**Computed values for films with (100) faces: electron affinity, ionisation energy and band gap**

Here is what I got for 15 films with (100) faces. The table lists their electron affinity, ionisation energy and band gap, all calculated with SCAN in VASP 6.6.1. For the structures I used PBEsol relaxations done in advance, with a different method from the one used here.

| crystal | crystal structure | film | electron affinity (eV) | ionisation energy (eV) | band gap (eV) |
|---|---|---|---|---|---|
| RbLiSe(100) | P4/nmm | 16.0 Å | 1.44 | 4.12 | 2.680 |
| LiBeAs(100) | P4/nmm | 7.5 Å | 2.66 | 4.26 | 1.605 |
| Mg4ZnO5(100) | C2/m | 8.6 Å | 4.10 | 4.47 | 0.369 |
| AlIn4As3P2(100) | C2 | 9.4 Å | 3.50 | 4.62 | 1.118 |
| Ga3Sb2As(100) | I-4m2 | 4.2 Å | 4.07 | 4.91 | 0.840 |
| LiBiTeSe(100) | Pmn2_1 | 8.9 Å | 4.35 | 4.97 | 0.615 |
| In3As2P(100) | Imm2 | 8.5 Å | 3.96 | 5.20 | 1.246 |
| Ga3AsP2(100) | I-4m2 | 7.8 Å | 4.09 | 5.37 | 1.280 |
| MgZnO2(100) | Pmn2_1 | 9.8 Å | 3.42 | 5.98 | 2.559 |
| La3Ga3Se2O7(100) | – | 8 Å, Se at the surface | 4.69 | 6.17 | 1.481 |
| Zr3S2O4(100) | – | 8 Å, S at the surface | 5.19 | 6.87 | 1.683 |
| HfO2(100) | Pca2_1 | 10.4 Å | 2.96 | 7.52 | 4.568 |
| TiO2(100) | C2/m | 17.5 Å | 4.69 | 7.84 | 3.155 |
| SiO2(100) | P4_12_12 | 7.5 Å | 2.16 | 8.46 | 6.306 |
| GaPO4(100) | I-4 | 7.4 Å | 5.30 | 8.97 | 3.669 |

Of all the entries, SiO2(100) comes out with the largest band gap (6.306 eV), while the smallest band gap belongs to Mg4ZnO5(100) (0.369 eV). As a rough trend, the entries with a higher ionisation energy also have a larger band gap. One case that doesn't fit is In3As2P(100) compared with RbLiSe(100). The ionisation energy of In3As2P(100) is 5.20 eV and that of RbLiSe(100) is 4.12 eV, but the band gap of In3As2P(100) (1.246 eV) is smaller than the 2.680 eV of RbLiSe(100). Averaged over the 8 crystals that contain oxygen, the band gap is 2.974 eV. For the rest it is 1.341 eV.